# How crystals that contain nitrogen compare in densities of states near the Fermi level

For 17 crystals that contain nitrogen, we calculate the densities of states near the Fermi level with PBEsol, running the calculations in FLEUR, and collect the results in the table below. All calculations start from crystal structures that PBE has already relaxed. The mean atomic mass does not come from the calculations. It follows directly from the chemical formula.

| crystal | structure | mean atomic mass (u) | DOS within 0.2 eV of the Fermi level (states/eV per atom) |
|---|---|---|---|
| NbN | wurtzite | 53.5 | 0.300 |
| WN | P6_3/mmc | 98.9 | 0.325 |
| Hf2Ta2CN3 | P-6m2 | 96.6 | 0.329 |
| Ta2N | P-31m | 125.3 | 0.357 |
| TiN | NiAs type | 30.9 | 0.370 |
| Hf2TiTaN4 | P2/m | 80.2 | 0.386 |
| Hf2VCN2 | P3m1 | 74.7 | 0.390 |
| TiInN2 | C2/m | 47.7 | 0.413 |
| HfTiRuN3 | P3m1 | 61.6 | 0.431 |
| VMo2N3 | R32 | 47.5 | 0.539 |
| W2MoN3 | P-6m2 | 84.3 | 0.546 |
| VW2N3 | R32 | 76.8 | 0.548 |
| Cr2WMoN4 | P3m1 | 55.0 | 0.570 |
| TcN | Pm-3m | 55.5 | 0.657 |
| HfN | wurtzite | 96.2 | 0.702 |
| Hf4Ru2BN | P-3m1 | 117.6 | 0.726 |
| HfN | WC type | 96.2 | 0.779 |

We find no obvious pattern linking the density of states near the Fermi level to the mean atomic mass across the table. On average, the density of states near the Fermi level comes to 0.357 states/eV per atom for the 3 crystals that contain tantalum and to 0.521 states/eV per atom for the rest.